**Point defects in crystals that contain germanium: maximum shift of a host atom, defect formation energy and outward shift of the neighbours**

We calculated the maximum shift of a host atom, defect formation energy and outward shift of the neighbours of 9 point defects in crystals that contain germanium with PET-OMat-S, using UPET, and list them in the table.

```
crystal      crystal structure                                                                       defect  max. shift of a host atom (Å)  defect formation energy (eV)  mean outward shift of neighbours (Å)
V2Mo8Si3Ge3                 C2                  Ge-on-Si antisite (next to 2 Ge and 8 Mo), cell of 32 atoms                            0.0                          0.88                                 0.031
SiGe3                     R-3m  Ge-on-Si antisite, +1% biaxial strain in the (0001) plane, cell of 32 atoms                            0.0                          0.00                                 0.039
Si2GeN4                     Pm                            Ge-on-Si antisite (site 2 of 4), cell of 28 atoms                            0.1                          2.33                                 0.078
ScAuGe                  P6_3mc                                          Au-on-Sc antisite, cell of 36 atoms                            0.1                          2.82                                -0.006
Mg2SiGeO6                   R3                                   Mg vacancy (site 2 of 2), cell of 39 atoms                            0.1                          8.14                                 0.080
Hf3Ge2                  P4/mbm                                   Hf vacancy (6-fold site), cell of 29 atoms                            0.2                          3.07                                -0.080
Si3GeSn2N8                  Pm                                    N vacancy (site 6 of 8), cell of 27 atoms                            0.2                          0.95                                -0.103
SiGe5                       R3                                   Si vacancy (site 2 of 2), cell of 23 atoms                            0.3                          2.39                                -0.222
Si5Ge2SnC4                P3m1                                    C vacancy (site 3 of 4), cell of 35 atoms                            1.1                          2.44                                -0.181
```

Among these crystals, the Si vacancy in SiGe5 has the smallest outward shift of the neighbours, -0.222 Å, and the Mg vacancy in Mg2SiGeO6 the largest, 0.080 Å. On the whole, the outward shift of the neighbours is smaller where the maximum shift of a host atom is larger, although the rule is not strict. The Mg vacancy in Mg2SiGeO6 and the Ge-on-Si antisite in V2Mo8Si3Ge3 provide a counterexample. The maximum shift of a host atom of the Mg vacancy in Mg2SiGeO6 is larger (0.1 Å against 0.0 Å), but the outward shift of the neighbours of the Mg vacancy in Mg2SiGeO6 is larger (0.080 Å against 0.031 Å). We treat the defects as neutral, and their energies are taken relative to the pure elements with which atoms are exchanged.